We calculated formation energy, mean nearest-neighbour distance and density for 6 crystals of three elements with r2SCAN, running VASP 6.6.1. The values follow.

| crystal | structure | formation energy (eV/atom) | mean nearest-neighbour distance (Å) | density (g/cm³) |
|---|---|---|---|---|
| NiIrGe2 | P2_1/c | -0.3312 | 2.40 | 11.36 |
| MgZn3F8 | Immm | -2.9156 | 2.00 | 4.53 |
| Hf4CoP | P4/mcc | -0.6241 | 2.67 | 12.55 |
| KAgI2 | P-3m1 | -1.0634 | 3.20 | 4.68 |
| Al10WMo | P312 | -0.2326 | 2.74 | 5.04 |
| Mg4HgTe5 | I-4 | -0.8781 | 2.80 | 4.56 |

Formation energy and density tend to rise together in this table. The tendency fails for Al10WMo and Hf4CoP: formation energy -0.2326 eV/atom against -0.6241 eV/atom, density 5.04 g/cm³ against 12.55 g/cm³. The crystal with the higher formation energy, Al10WMo, has the lower density.